## Maximum shift of a host atom and outward shift of the neighbours for a set of tungsten vacancies in crystals that contain selenium

Below, 7 tungsten vacancies in crystals that contain selenium are listed together with their maximum shift of a host atom and outward shift of the neighbours. All values were computed in UPET with PET-MAD-S 1.6+D3(BJ).

| crystal | crystal structure | defect | max. shift of a host atom (Å) | mean outward shift of neighbours (Å) |
|---|---|---|---|---|
| WMoTeSe3 | P3m1 | W vacancy, cell of 23 atoms | 0.199 | -0.022 |
| WTeSe | P6_3mc | W vacancy, cell of 23 atoms | 0.227 | -0.014 |
| W2SeS3 | P3m1 | W vacancy (next to 6 S), cell of 23 atoms | 0.089 | 0.011 |
| W4Se5S3 | Pm | W vacancy (site 2 of 4), cell of 23 atoms | 0.378 | 0.018 |
| W3MoSe7S | P3m1 | W vacancy (site 3 of 3), cell of 35 atoms | 0.089 | 0.031 |
| W2Se3S | Pmn2_1 | W vacancy (next to 3 S and 3 Se), cell of 23 atoms | 0.420 | 0.041 |
| WSeS | P-3m1 | W vacancy (next to 6 S), cell of 35 atoms | 0.116 | 0.064 |

Within this set, the maximum shift of a host atom gives no useful indication of the outward shift of the neighbours.